Debye temperature, elastic constant C11 and shear modulus for a set of crystals of space group I4/mmm

For 15 crystals of space group I4/mmm, the Debye temperature, elastic constant C11 and shear modulus were calculated with PET-MAD-S 1.6, using UPET. The values are collected below.

| crystal | elastic Debye temperature (K) | C11 (GPa) | shear modulus (GPa) |
|---|---|---|---|
| Zr3Nb2C5 | 695.8 | 447 | 167 |
| V2Al | 508.1 | 214 | 69 |
| ScAl8Cu4 | 475.4 | 180 | 56 |
| LaAl8Cu4 | 443.6 | 173 | 56 |
| Mg4PbS5 | 409.2 | 125 | 44 |
| V2Ga | 396.0 | 186 | 56 |
| TiMo2 | 392.6 | 296 | 73 |
| V2In | 386.5 | 190 | 65 |
| Nb2W3 | 300.5 | 300 | 78 |
| TaV6 | 256.7 | 205 | 28 |
| Sn5Te4S | 191.9 | 68 | 20 |
| BaRh2Sb2 | 186.7 | 98 | 21 |
| BaSrBi | 169.8 | 45 | 19 |
| Pb5Te4S | 165.8 | 67 | 20 |
| K2Na3I5 | 158.1 | 25 | 9 |

As a tendency, the crystals with the higher Debye temperatures are also those with the higher shear moduli, with some exceptions. This does not hold for ScAl8Cu4 against Nb2W3. With 475.4 K its Debye temperature is higher than the 300.5 K of Nb2W3, but its shear modulus is lower: 56 GPa compared with 78 GPa. A further case is LaAl8Cu4 compared with TiMo2. Although LaAl8Cu4 has the higher Debye temperature of the two, at 443.6 K against 392.6 K, it shows the lower shear modulus, 56 GPa against 73 GPa. For V2Al 508.1 K, V2Ga 396.0 K, V2In 386.5 K, where one element moves down its group, the Debye temperature goes down at each step.